Computed density and mean nearest-neighbour distance of selected crystals of space group P-43m

The table below lists the density and mean nearest-neighbour distance of 12 crystals of space group P-43m, as calculated with revPBE in SIESTA 5.4.2. The mean atomic mass in the table is not a result of the calculations but follows directly from the chemical formula.

| crystal | density (g/cm³) | mean nearest-neighbour distance (Å) | mean atomic mass (u) |
|---|---|---|---|
| GaAl3N4 | 3.9 | 1.922 | 26 |
| Cu3AgCl4 | 4.0 | 2.427 | 55 |
| Si3Ge4Sn | 4.1 | 2.508 | 62 |
| CuAg3Cl4 | 4.1 | 2.489 | 66 |
| Al3GaSb4 | 4.3 | 2.720 | 80 |
| Y3AlN4 | 4.4 | 2.109 | 44 |
| AlGa3Sb4 | 4.8 | 2.725 | 90 |
| SiGe4Sn3 | 4.8 | 2.593 | 84 |
| AlIn3N4 | 5.9 | 2.043 | 53 |
| GaIn3N4 | 6.3 | 2.096 | 59 |
| AlBi3N4 | 7.7 | 2.147 | 89 |
| Hf3SiO8 | 8.9 | 1.922 | 58 |

The mean atomic mass and the mean nearest-neighbour distance tend to increase together: where the mean atomic mass is higher, the mean nearest-neighbour distance is mostly larger too. The tendency does not hold for AlBi3N4 and Si3Ge4Sn. With a mean atomic mass of 89 u, AlBi3N4 exceeds Si3Ge4Sn (62 u) in this respect, but its mean nearest-neighbour distance of 2.147 Å is smaller than that of Si3Ge4Sn, which is 2.508 Å. For AlGa3Sb4 and AlBi3N4 the mean atomic mass is nearly identical (90 u and 89 u), while the mean nearest-neighbour distance differs noticeably (2.725 Å and 2.147 Å).